**Mean nearest-neighbour distance, effective electron mass and formation energy across crystals of three elements**

Using GPAW 26.7.0 with PBEsol, we computed the mean nearest-neighbour distance, effective electron mass and formation energy of 9 crystals of three elements. The table summarizes the results.

| crystal | structure | mean nearest-neighbour distance (Å) | electron mass (mₑ) | formation energy (eV/atom) |
|---|---|---|---|---|
| Cs2IBr | Pmma | 3.7075 | 0.291 | -1.807 |
| KNaBr2 | P-3m1 | 3.0684 | 0.340 | -1.743 |
| LiAlTe2 | I-42d | 2.6541 | 0.381 | -0.658 |
| CsPt2Se3 | R-3m | 2.6352 | 0.376 | -0.647 |
| PtSn3Se8 | R-3m | 2.5947 | 0.571 | -0.369 |
| Li7NbAs4 | C2/c | 2.5503 | 0.818 | -0.661 |
| Ge2SiN4 | Imma | 1.9019 | 0.395 | -0.456 |
| LuVO4 | I4_1/a | 1.8212 | 2.044 | -2.970 |
| Si2N2O | Cmc2_1 | 1.6780 | 0.453 | -1.674 |

Of all entries, LuVO4 has the largest effective electron mass, at 2.044 mₑ, and Cs2IBr the smallest, at 0.291 mₑ. On the whole, entries whose effective electron mass is larger show a smaller mean nearest-neighbour distance. Compare PtSn3Se8 and Ge2SiN4: PtSn3Se8 has the larger effective electron mass, 0.571 mₑ against 0.395 mₑ, yet its mean nearest-neighbour distance of 2.5947 Å is larger than the 1.9019 Å found for Ge2SiN4.